## Crystals of space group I4/mmm: calculated volume per atom, formation energy and density

For 8 crystals of space group I4/mmm I computed volume per atom, formation energy and density at the PBEsol level in VASP. The table gives the values. The mean atomic mass is given by the formula and was not part of the calculations.

```json
[
  {"crystal": "Tl5AuBi6", "volume per atom (Å³)": 28.50, "formation energy (eV/atom)": 0.0912, "mean atomic mass (u)": 206, "density (g/cm³)": 12.006},
  {"crystal": "Sr3Ga2Se6", "volume per atom (Å³)": 26.90, "formation energy (eV/atom)": -1.2328, "mean atomic mass (u)": 80, "density (g/cm³)": 4.917},
  {"crystal": "Li2Ag2I2O", "volume per atom (Å³)": 20.61, "formation energy (eV/atom)": -0.8485, "mean atomic mass (u)": 71, "density (g/cm³)": 5.747},
  {"crystal": "Mg4Sb2O", "volume per atom (Å³)": 19.10, "formation energy (eV/atom)": -1.0213, "mean atomic mass (u)": 51, "density (g/cm³)": 4.430},
  {"crystal": "Sr3Hf2O7", "volume per atom (Å³)": 14.46, "formation energy (eV/atom)": -3.3725, "mean atomic mass (u)": 61, "density (g/cm³)": 7.005},
  {"crystal": "Sr4Sc2TaNbO12", "volume per atom (Å³)": 13.20, "formation energy (eV/atom)": -3.2154, "mean atomic mass (u)": 45, "density (g/cm³)": 5.701},
  {"crystal": "Co4Rh", "volume per atom (Å³)": 11.14, "formation energy (eV/atom)": 0.0667, "mean atomic mass (u)": 68, "density (g/cm³)": 10.095},
  {"crystal": "Ga3InN4", "volume per atom (Å³)": 10.30, "formation energy (eV/atom)": -0.0381, "mean atomic mass (u)": 48, "density (g/cm³)": 7.657}
]
```

Sorting by mean atomic mass shows a tendency: the crystals with a higher mean atomic mass mostly have a larger volume per atom. This does not hold for Co4Rh and Mg4Sb2O. Although Co4Rh has the higher mean atomic mass (68 u against 51 u), its volume per atom of 11.14 Å³ is smaller than that of Mg4Sb2O, 19.10 Å³. The largest volume per atom in the table belongs to Tl5AuBi6 (28.50 Å³), the smallest to Ga3InN4 (10.30 Å³).